### Mean nearest-neighbour distance and formation energy of crystals that contain lanthanum

Listed below are 13 crystals that contain lanthanum with their mean nearest-neighbour distance and formation energy, all calculated with SCAN using VASP 6.6.1.

<table>
<tr><th>crystal</th><th>structure</th><th>mean nearest-neighbour distance (Å)</th><th>formation energy (eV/atom)</th></tr>
<tr><td>Li3La</td><td>Cu3Au type</td><td>3.401</td><td>0.2647</td></tr>
<tr><td>LaMg3</td><td>Fm-3m</td><td>3.237</td><td>-0.1444</td></tr>
<tr><td>LaCl3</td><td>Fm-3m</td><td>3.074</td><td>-2.4562</td></tr>
<tr><td>La2HSeSF</td><td>P3m1</td><td>2.622</td><td>-2.6064</td></tr>
<tr><td>LaH3</td><td>Fm-3m</td><td>2.407</td><td>-0.6983</td></tr>
<tr><td>La2LuYO6</td><td>P3m1</td><td>2.299</td><td>-3.8026</td></tr>
<tr><td>NaLaTa2O6</td><td>Fm-3m</td><td>2.162</td><td>-3.0125</td></tr>
<tr><td>BaLaTiAlO6</td><td>F-43m</td><td>2.092</td><td>-3.5558</td></tr>
<tr><td>LaTiAlSnO6</td><td>F-43m</td><td>2.064</td><td>-3.0696</td></tr>
<tr><td>LaNbO4</td><td>Cmmm</td><td>2.047</td><td>-3.2387</td></tr>
<tr><td>LaTiAlGeO6</td><td>F-43m</td><td>2.044</td><td>-2.9774</td></tr>
<tr><td>LaAlO3</td><td>P3m1</td><td>2.028</td><td>-3.0859</td></tr>
<tr><td>LaLuTa2O8</td><td>P2</td><td>1.979</td><td>-3.5436</td></tr>
</table>

A larger mean nearest-neighbour distance mostly goes with a higher formation energy in this table. Compared with LaTiAlGeO6, La2LuYO6 goes against the tendency. Its mean nearest-neighbour distance is larger (2.299 Å against 2.044 Å), but its formation energy is lower (-3.8026 eV/atom against -2.9774 eV/atom). The largest mean nearest-neighbour distance in the table belongs to Li3La, at 3.401 Å, and the smallest to LaLuTa2O8, at 1.979 Å.